Below are density of states near the Fermi level and defect formation energy for 8 point defects in crystals that contain nickel. They come from calculations with r2SCAN, carried out in VASP.

```
crystal    crystal structure                                              defect  DOS within 0.4 eV of the Fermi level (states/eV per atom)  defect formation energy (eV)
ZrNi3               P6_3/mmc                 Zr-on-Ni antisite, cell of 24 atoms                                                      0.503                         4.017
KNi2Se2               I4/mmm                        Ni vacancy, cell of 24 atoms                                                      1.022                         0.166
Al4Ni3Pt              P4/mmm  Pt-on-Al antisite (13-fold site), cell of 32 atoms                                                      0.433                         0.915
NiSbS                  P2_13                  S-on-Sb antisite, cell of 24 atoms                                                      0.492                         0.585
NiSi2               fluorite                        Ni vacancy, cell of 23 atoms                                                      0.251                         1.454
CoNiPtSi3                R3m                 Pt-on-Ni antisite, cell of 24 atoms                                                      0.452                         0.010
NiCu9Pt2                Cmmm   Ni-on-Cu antisite (site 2 of 4), cell of 24 atoms                                                      0.633                         0.330
AlNi               CsCl type                        Ni vacancy, cell of 31 atoms                                                      0.407                        −0.165
```

The highest density of states near the Fermi level in the table belongs to the Ni vacancy in KNi2Se2 (1.022 states/eV per atom), the lowest to the Ni vacancy in NiSi2 (0.251 states/eV per atom). Across these crystals, the density of states near the Fermi level does not follow the defect formation energy in any obvious way.

The defect energies are for neutral defects, with atoms exchanged with the pure elements.